Calculated with r2SCAN in the unnamed plane-wave code: densities for 9 crystals of the NiAs type. The mean atomic mass column comes from the formula, not from the calculations.

| crystal | density (g/cm³) | mean atomic mass (u) |
|---|---|---|
| KF | 2.6 | 29.05 |
| RbBr | 3.3 | 82.69 |
| BaS | 4.2 | 84.70 |
| MgTe | 4.8 | 75.95 |
| InP | 5.7 | 72.90 |
| CdTe | 7.0 | 120.00 |
| PtTe | 12.2 | 161.34 |
| HfC | 12.7 | 95.25 |
| TaN | 15.1 | 97.48 |

On the whole, density follows mean atomic mass: the higher the mean atomic mass, the higher the density, with exceptions. One exception: the mean atomic mass of RbBr is higher than that of InP, 82.69 u against 72.90 u, yet its density, 3.3 g/cm³, is lower than 5.7 g/cm³.

The lower density of RbBr comes from a larger volume per atom (41.45 Å³, against 21.07 Å³ for InP), which more than makes up for its heavier atoms. The highest density belongs to TaN (15.1 g/cm³), the lowest density to KF (2.6 g/cm³).